# Calculated density of states near the Fermi level and mean nearest-neighbour distance of crystals that contain oxygen

For 11 crystals that contain oxygen we calculated the density of states near the Fermi level and mean nearest-neighbour distance with rev-vdW-DF2, using VASP 6.6.1, and collected the results in the table below.

| crystal | structure | DOS within 0.2 eV of the Fermi level (states/eV per atom) | mean nearest-neighbour distance (Å) |
|---|---|---|---|
| InAgH2O2 | Amm2 | 0.01 | 1.4312 |
| Mg2ZnCdO4 | P4mm | 0.04 | 2.0490 |
| Si6O | P-31m | 0.35 | 2.2724 |
| GaCuO2 | R3m | 0.38 | 1.9017 |
| FeAsSO2 | Pmm2 | 0.41 | 1.9826 |
| CrNiO4 | Amm2 | 0.54 | 1.8478 |
| TiBrO | Pmmn | 0.55 | 2.2012 |
| Ti2TeCl2O | Pmm2 | 0.58 | 2.3345 |
| CoAgO4 | Amm2 | 0.69 | 1.9515 |
| VClO | Pmmn | 0.79 | 2.0832 |
| AuO2F6 | P-1 | 1.00 | 1.7659 |

The density of states near the Fermi level ranges from 0.01 states/eV per atom for InAgH2O2 to 1.00 states/eV per atom for AuO2F6. Knowing the density of states near the Fermi level of a crystal in this table tells you little about its mean nearest-neighbour distance.